# Crystals with the cubic perovskite structure, lattice parameter a, Debye temperature and Poisson's ratio

Below are 12 crystals with the cubic perovskite structure with their lattice parameter a, Debye temperature and Poisson's ratio. I computed every value in VASP at the r2SCAN+rVV10 level.

<table>
<tr><th>crystal</th><th>a (Å)</th><th>elastic Debye temperature (K)</th><th>Poisson's ratio</th></tr>
<tr><td>KNbO3</td><td>3.987</td><td>736.27</td><td>0.24</td></tr>
<tr><td>RbNbO3</td><td>4.031</td><td>666.62</td><td>0.23</td></tr>
<tr><td>SrCrO3</td><td>3.812</td><td>662.45</td><td>0.26</td></tr>
<tr><td>KTaO3</td><td>3.988</td><td>624.37</td><td>0.24</td></tr>
<tr><td>KMgF3</td><td>3.953</td><td>588.65</td><td>0.23</td></tr>
<tr><td>KNiF3</td><td>3.987</td><td>479.64</td><td>0.29</td></tr>
<tr><td>KTaS3</td><td>4.829</td><td>382.15</td><td>0.27</td></tr>
<tr><td>KCoF3</td><td>4.017</td><td>353.69</td><td>0.38</td></tr>
<tr><td>KTaSe3</td><td>5.067</td><td>282.18</td><td>0.29</td></tr>
<tr><td>KCdCl3</td><td>5.163</td><td>246.48</td><td>0.32</td></tr>
<tr><td>RbCdCl3</td><td>5.183</td><td>236.20</td><td>0.31</td></tr>
<tr><td>CsCdCl3</td><td>5.223</td><td>230.67</td><td>0.30</td></tr>
</table>

In this table CsCdCl3 reaches the largest lattice parameter a, 5.223 Å, while SrCrO3 has the smallest lattice parameter a, 3.812 Å. I see a tendency for crystals with a higher Debye temperature to have a smaller lattice parameter a, with some exceptions. Against this tendency, the lattice parameter a of RbNbO3 (4.031 Å) is larger than that of KNiF3 (3.987 Å), although RbNbO3 has a higher Debye temperature (666.62 K against 479.64 K). In the series KTaO3 3.988 Å, KTaS3 4.829 Å, KTaSe3 5.067 Å, only one element changes, moving down a group of the periodic table, and the lattice parameter a rises at every step. I split the table into the 3 crystals that contain cadmium and the others. The mean lattice parameter a is 5.190 Å for the first group and 4.186 Å for the second.